The table lists the densities of states near the Fermi level of 7 crystals of space group P6_3/mmc, as calculated with WC in Elk. The calculations were done on structures that had previously been relaxed with PBEsol. The mean atomic mass is not a calculated result but follows from the formula.

\begin{tabular}{lrr}
\hline
crystal & DOS within 0.2 eV of the Fermi level (states/eV per atom) & mean atomic mass (u) \\
\hline
HgTe & 0.537 & 164 \\
LaGaPb & 0.326 & 139 \\
Ta3C2 & 0.577 & 113 \\
Zr3C2 & 0.216 & 60 \\
Ti2InC & 0.309 & 56 \\
ZrC & 0.101 & 52 \\
TiC & 0.128 & 30 \\
\hline
\end{tabular}

The highest density of states near the Fermi level in the table is found for Ta3C2 (0.577 states/eV per atom), the lowest for ZrC (0.101 states/eV per atom). In general, the mean atomic mass is higher where the density of states near the Fermi level is higher. Ta3C2 and HgTe go against this. Although the density of states near the Fermi level of Ta3C2 (0.577 states/eV per atom) is higher than that of HgTe (0.537 states/eV per atom), a lower mean atomic mass is obtained for Ta3C2: 113 u against 164 u.